Crystals of space group R-3c: minimum direct gap, elastic constant C11 and formation energy

Minimum direct gap, elastic constant C11 and formation energy were calculated for 10 crystals of space group R-3c with r2SCAN in the unnamed code and are collected below.

```
crystal  minimum direct gap (eV)  C11 (GPa)  formation energy (eV/atom)
AlInO3                     2.806      347.0                      -2.482
Ga2S3                      1.253      160.3                      -0.656
Al2O3                      7.138      500.1                      -3.311
Ga2O3                      3.807      412.0                      -2.070
AlBO3                      6.960      534.5                      -2.958
GaBO3                      5.036      457.3                      -2.344
Sc2O3                      4.854      333.9                      -3.835
In2O3                      1.836      298.9                      -1.830
Y2O3                       5.182      271.5                      -3.837
In2S3                      1.233      131.7                      -0.768
```

- Where the minimum direct gap is larger, the formation energy is mostly lower.
- Al2O3 vs Y2O3: the minimum direct gap of Al2O3 is larger (7.138 eV vs 5.182 eV), its formation energy higher (-3.311 eV/atom vs -3.837 eV/atom). Contrary to the trend.
- Mean formation energy: -1.690 eV/atom for the 3 crystals that contain gallium, -2.717 eV/atom for the others.
- The highest formation energy belongs to Ga2S3 (-0.656 eV/atom) and the lowest to Y2O3 (-3.837 eV/atom).